**Volume per atom, electronic permittivity, formation energy and density of crystals that contain arsenic**

The table lists 6 crystals that contain arsenic with their volume per atom, electronic permittivity, formation energy and density. All values were calculated with PBEsol in VASP.

| crystal | structure | volume per atom (Å³) | electronic relative permittivity | formation energy (eV/atom) | density (g/cm³) |
|---|---|---|---|---|---|
| Mg4AsBr5 | P-62m | 28.666 | 3.992 | -1.260 | 3.3 |
| AlGa2AsP2 | P3m1 | 21.020 | 10.562 | -0.407 | 4.0 |
| Mg3AsP | P3m1 | 20.101 | 10.110 | -0.624 | 3.0 |
| NaAsF6 | Fm-3m | 16.548 | 1.740 | -2.398 | 2.7 |
| SbAsO4 | I4_1/a | 12.054 | 6.427 | -1.285 | 6.0 |
| Al2GaAs3 | Imm2 | 22.854 | 10.799 | -0.391 | 4.2 |

Of all the crystals here, Al2GaAs3 has the highest formation energy: -0.391 eV/atom. At the other end sits NaAsF6, with -2.398 eV/atom. Compare the formation energy with the electronic permittivity. In most cases the crystal whose formation energy is higher also has the higher electronic permittivity. Mg4AsBr5 is an exception. Its formation energy is higher than that of SbAsO4 (-1.260 eV/atom against -1.285 eV/atom). Yet its electronic permittivity is lower: 3.992 against 6.427.